Calculations with PBE in Quantum ESPRESSO 7.5 gave density of states near the Fermi level and maximum atomic spin moment for 10 films with (10-10) faces. The table collects the results.

| crystal | crystal structure | film | DOS within 0.2 eV of the Fermi level (states/eV per atom) | max. spin moment of an atom (μB) |
|---|---|---|---|---|
| Ni(10-10) | hcp | 8.6 Å | 1.873 | 0.78 |
| CoRu(10-10) | P-3m1 | 9.2 Å | 1.174 | 1.87 |
| MnBi(10-10) | NiAs type | 3.7 Å | 0.495 | 3.68 |
| MnZnTe2(10-10) | – | 11 Å, Te at the surface | 0.379 | 4.25 |
| NiRu3(10-10) | – | 9 Å, Ni at the surface | 1.594 | 0.06 |
| Co2Pd(10-10) | CdI2 type | 4.6 Å | 1.012 | 1.99 |
| AlCo(10-10) | R-3m | 6.3 Å | 0.975 | 1.25 |
| Ni3Cu(10-10) | – | 9 Å, Cu at the surface | 1.619 | 0.73 |
| Cr3GeSb2(10-10) | – | 10 Å, Ge at the surface | 0.650 | 2.72 |
| FeGe(10-10) | P6/mmm | 5.7 Å | 0.655 | 2.19 |

At 1.873 states/eV per atom, Ni(10-10) has the highest density of states near the Fermi level in the table. At the other end stands MnZnTe2(10-10), with 0.379 states/eV per atom. Crystals with a higher density of states near the Fermi level mostly have a smaller maximum atomic spin moment. The rule has exceptions.

The tendency fails for Ni(10-10) and NiRu3(10-10). The density of states near the Fermi level is 1.873 states/eV per atom for Ni(10-10) and 1.594 states/eV per atom for NiRu3(10-10). The maximum atomic spin moment is 0.78 μB for Ni(10-10) and 0.06 μB for NiRu3(10-10), so that of Ni(10-10) is larger. The 3 crystals that contain nickel have a mean density of states near the Fermi level of 1.695 states/eV per atom. For the others the mean is 0.763 states/eV per atom.